# Results for crystals of space group P-6m2: density of states near the Fermi level and volume per atom

Entries: 12 crystals of space group P-6m2. Columns: density of states near the Fermi level and volume per atom, as calculated with LDA in VASP 6.6.1.

| crystal | DOS within 0.2 eV of the Fermi level (states/eV per atom) | volume per atom (Å³) |
|---|---|---|
| HfVN2 | 0.420 | 9.670 |
| HfNbN2 | 0.328 | 10.667 |
| HfTaN2 | 0.313 | 10.670 |
| TiIn2CoO6 | 0.372 | 11.135 |
| TiIn2FeO6 | 0.473 | 11.220 |
| TiCrIn2O6 | 0.320 | 11.408 |
| Fe3Ge2 | 0.971 | 12.593 |
| Al3Cu3Ru2 | 0.429 | 13.819 |
| Al6CoCu | 0.386 | 14.137 |
| TaSeS | 0.797 | 19.716 |
| ReWTe2S2 | 0.394 | 19.855 |
| CdHgPF | 0.137 | 20.330 |

The density of states near the Fermi level spans 0.137 states/eV per atom (CdHgPF) to 0.971 states/eV per atom (Fe3Ge2). Across these entries the volume per atom and the density of states near the Fermi level vary without a clear pattern between them. Replacing one element by the next one down its group lowers the density of states near the Fermi level at every step: HfVN2 0.420 states/eV per atom, HfNbN2 0.328 states/eV per atom, HfTaN2 0.313 states/eV per atom. For TaSeS and ReWTe2S2 the volume per atom is close, 19.716 Å³ against 19.855 Å³, while the density of states near the Fermi level clearly differs, 0.797 states/eV per atom against 0.394 states/eV per atom.